# Table of crystals of space group Cm with band gap, volume per atom and effective hole mass

The table below lists the band gap, volume per atom and effective hole mass of 10 crystals of space group Cm, all calculated with r2SCAN in VASP.

```
crystal,band gap (eV),volume per atom (Å³),hole mass (mₑ)
SnPb2Te2S,0.61,32.05,0.2
Al5Ga3Sb3As5,0.66,25.18,0.2
In6AsP5,0.84,26.16,0.2
Li4Nb4S7O,0.98,15.13,0.7
Zn2Pb3Se2S3,1.46,27.21,0.8
Al8In2As5P5,1.47,22.59,0.4
AlIn3O6,1.75,12.16,1.5
Al3Ga3AsP5,1.84,20.75,0.3
ZrTi2Pb3O9,2.56,13.38,0.6
Mg2ZnCdS4,2.65,22.44,0.5
```

If you sort by volume per atom, SnPb2Te2S comes out on top with 32.05 Å³ and AlIn3O6 at the bottom with 12.16 Å³. There is a general tendency for the volume per atom to be smaller when the band gap is larger, but it is a tendency, not a strict rule. Mg2ZnCdS4 and AlIn3O6 go against the trend. The band gap is larger for Mg2ZnCdS4 (2.65 eV versus 1.75 eV), but the volume per atom of Mg2ZnCdS4 (22.44 Å³) is larger than that of AlIn3O6 (12.16 Å³). The 3 crystals that contain oxygen have a mean volume per atom of 13.56 Å³, and the rest have a mean of 25.20 Å³.